# Elastic constant C12, maximum zone-centre phonon frequency without LO shift and mean nearest-neighbour distance computed for crystals of space group P-6m2

For 14 crystals of space group P-6m2, the elastic constant C12, maximum zone-centre phonon frequency without LO shift and mean nearest-neighbour distance were calculated with SevenNet-l3i5 in SevenNet and collected in the table below. Unlike the other columns, the mean atomic mass was derived from the formula rather than calculated.

| crystal | C12 (GPa) | mean atomic mass (u) | max. phonon at Γ, no LO shift (cm⁻¹) | mean nearest-neighbour distance (Å) |
|---|---|---|---|---|
| Nb2WCN2 | 228.4 | 68.3 | 583.6 | 2.185 |
| TiCo6Mo | 192.4 | 62.2 | 274.7 | 2.491 |
| Zn2AgAuPd2 | 168.9 | 108.1 | 192.1 | 2.639 |
| Al3Cu3Pt2 | 158.7 | 82.7 | 363.7 | 2.493 |
| Mo2SiC | 143.9 | 58.0 | 463.3 | 2.293 |
| Fe5Pd | 143.3 | 64.3 | 418.1 | 2.455 |
| Al3Co2Cu3 | 131.0 | 48.7 | 370.9 | 2.378 |
| Ir6GePb | 130.1 | 179.1 | 156.7 | 2.728 |
| Ta4AlGeC2 | 123.6 | 105.9 | 576.9 | 2.344 |
| GaFe6Sn | 112.7 | 65.4 | 236.4 | 2.526 |
| Hf6BiSb | 103.8 | 175.2 | 121.7 | 3.104 |
| BaNa4CS | 54.4 | 39.1 | 270.6 | 2.729 |
| CdAuSn2 | 53.5 | 136.7 | 116.8 | 2.882 |
| Sr2Cd5Ni5 | 43.0 | 85.9 | 299.9 | 2.692 |

No crystal in the table exceeded Nb2WCN2 in elastic constant C12, which came to 228.4 GPa, and none fell below Sr2Cd5Ni5, at 43.0 GPa. A larger mean nearest-neighbour distance mostly went together with a lower elastic constant C12. Not every crystal followed this tendency. Zn2AgAuPd2, with a mean nearest-neighbour distance of 2.639 Å, had a larger mean nearest-neighbour distance than Ta4AlGeC2 (2.344 Å), yet its elastic constant C12 of 168.9 GPa was higher than the 123.6 GPa of Ta4AlGeC2. Ir6GePb and Sr2Cd5Ni5 had nearly the same mean nearest-neighbour distance, 2.728 Å and 2.692 Å, but clearly different values of elastic constant C12, 130.1 GPa and 43.0 GPa.